We calculated the gap between filled and empty levels and defect formation energy of 12 point defects in crystals that contain cadmium. The method was r2SCAN, and the program was the unnamed code.

| crystal | crystal structure | defect | gap between filled and empty levels (eV) | defect formation energy (eV) |
|---|---|---|---|---|
| Ti2ZnCdO6 | R3 | O vacancy (3-fold site), cell of 39 atoms | 1.64 | 5.15 |
| Zn2CdO3 | Cmc2_1 | Cd vacancy, cell of 23 atoms | 0.00 | 5.00 |
| Mg2Cd3Te3Se2 | Cm | Mg vacancy (next to 3 Se and 1 Te), cell of 29 atoms | 0.00 | 4.67 |
| MgCdSe2 | R3m | Se-on-Mg antisite, cell of 28 atoms | 1.55 | 4.59 |
| ZnCd2Se2S | I-4m2 | Se vacancy, cell of 29 atoms | 1.63 | 2.95 |
| MgZnCd2S4 | Pm | Cu interstitial, cell of 33 atoms | 0.00 | 2.60 |
| CdSn4Se5 | I4/m | Cd-on-Se antisite (next to 2 Cd and 4 Sn), cell of 30 atoms | 0.00 | 2.31 |
| Zn3CdAs8 | C222 | Zn vacancy (site 2 of 2), cell of 23 atoms | 0.03 | 2.22 |
| ZnCd2Hg3Te3S3 | Cm | Ar interstitial, cell of 37 atoms | 0.33 | 1.54 |
| CdPbAs2 | I-42d | As-on-Cd antisite, cell of 32 atoms | 0.00 | 1.54 |
| Cd5SeS4 | R3m | S interstitial, cell of 31 atoms | 0.90 | 1.48 |
| Mg3Cd3Te2S4 | Pm | Cd-on-Mg antisite (site 1 of 3), cell of 48 atoms | 1.42 | 1.42 |

Compare the O vacancy in Ti2ZnCdO6 with the Se vacancy in ZnCd2Se2S. Their gap between filled and empty levels is close, 1.64 eV and 1.63 eV. But the defect formation energy is 5.15 eV for the O vacancy in Ti2ZnCdO6 and 2.95 eV for the Se vacancy in ZnCd2Se2S. For these crystals, the gap between filled and empty levels and the defect formation energy do not seem to be related. All defects here carry no charge. The energies assume that atoms are exchanged with the pure elements.